Here the surface energy, ionisation energy and minimum direct gap of 8 films with (010) faces are shown. Each value was calculated in the unnamed plane-wave code, with HSE06 as the method.

| crystal | crystal structure | film | surface energy (J/m²) | ionisation energy (eV) | minimum direct gap (eV) |
|---|---|---|---|---|---|
| Ga2O3(010) | Pbcn | 10.0 Å | 1.6 | 7.7 | 2.71 |
| SrW2O6(010) | C2/m | 4.4 Å | 1.0 | 7.1 | 4.04 |
| SrN6(010) | Fddd | 14.4 Å | 0.3 | 6.3 | 4.89 |
| InCdAgSe3(010) | Cm | 10.7 Å | 0.3 | 6.1 | 1.81 |
| Mg2Cd3Te3Se2(010) | Cm | 6.7 Å | 0.3 | 6.0 | 2.66 |
| Ag2SnTe2Se(010) | Cmc2_1 | 6.7 Å | 0.1 | 5.8 | 1.67 |
| Ag2GeTeS2(010) | Imm2 | 11.9 Å | 0.2 | 5.5 | 1.11 |
| Li2O(010) | Pnma | 6.2 Å | 0.8 | 4.7 | 3.77 |

When the crystals are compared in pairs, the one with the larger minimum direct gap usually also has the higher surface energy. An exception to this tendency is formed by SrN6(010) and Ga2O3(010). The minimum direct gap of SrN6(010) is larger (4.89 eV against 2.71 eV), yet its surface energy (0.3 J/m²) is lower than that of Ga2O3(010) (1.6 J/m²).

Of all crystals in the table, Ga2O3(010) has the highest surface energy, 1.6 J/m², while Ag2SnTe2Se(010) has the lowest surface energy, 0.1 J/m². The minimum direct gap of Ga2O3(010) (2.71 eV) is close to that of Mg2Cd3Te3Se2(010) (2.66 eV). Their surface energy, however, differs clearly, with 1.6 J/m² for Ga2O3(010) against 0.3 J/m² for Mg2Cd3Te3Se2(010). If only the 3 crystals that contain oxygen are considered, a mean surface energy of 1.1 J/m² is obtained, compared with 0.2 J/m² for the remaining crystals.